Here are 14 films with (11-20) faces. Their minimum direct gap, electron affinity and ionisation energy were calculated with LDA in SIESTA. The crystal structures used here were relaxed with PBEsol first.

\begin{tabular}{lrrrrr}
\hline
crystal & crystal structure & film & minimum direct gap (eV) & electron affinity (eV) & ionisation energy (eV) \\
\hline
CaAl2Si2(11-20) & P-3m1 & 4.1 Å & 0.851 & 3.60 & 4.281 \\
Ge(11-20) & P6\_3/mmc & 12.0 Å, H-capped & 1.008 & 3.47 & 4.402 \\
GeSe(11-20) & R3m & 15.7 Å & 0.641 & 4.42 & 4.983 \\
Al4GaSb5(11-20) & R3m & 4.4 Å & 1.480 & 3.74 & 5.101 \\
Ga4InP5(11-20) & R3m & 7.8 Å & 1.569 & 4.21 & 5.364 \\
Al3In2AsP4(11-20) & R3m & 6.0 Å & 0.515 & 4.98 & 5.471 \\
Al2AsP(11-20) & R3m & 17.8 Å & 1.370 & 4.60 & 5.514 \\
GaInP2(11-20) & P3m1 & 4.0 Å & 1.885 & 3.87 & 5.676 \\
MgZn2CdO4(11-20) & P3m1 & 8.3 Å & 1.235 & 4.50 & 5.732 \\
Zn4TeSe2S(11-20) & P3m1 & 6.0 Å & 2.397 & 3.56 & 5.937 \\
Zn5Se2S3(11-20) & R3m & 5.8 Å & 2.781 & 3.36 & 6.112 \\
Zn3SeS2(11-20) & R3m & 7.7 Å & 2.705 & 3.42 & 6.120 \\
LiGaS2(11-20) & P3m1 & 7.6 Å & 1.943 & 4.19 & 6.133 \\
MgGeO3(11-20) & R-3 & 9.9 Å & 2.489 & 4.64 & 7.134 \\
\hline
\end{tabular}

The ionisation energy and the minimum direct gap tend to move together: higher ionisation energy, larger minimum direct gap. One exception is Al3In2AsP4(11-20). Its ionisation energy is higher than that of Ge(11-20) (5.471 eV vs 4.402 eV), but its minimum direct gap is smaller (0.515 eV vs 1.008 eV). Mean minimum direct gap: 2.457 eV for the 4 crystals that contain sulfur, 1.304 eV for the others. Ga4InP5(11-20) and Al3In2AsP4(11-20) have nearly the same ionisation energy (5.364 eV, 5.471 eV) but clearly different minimum direct gap: 1.569 eV vs 0.515 eV.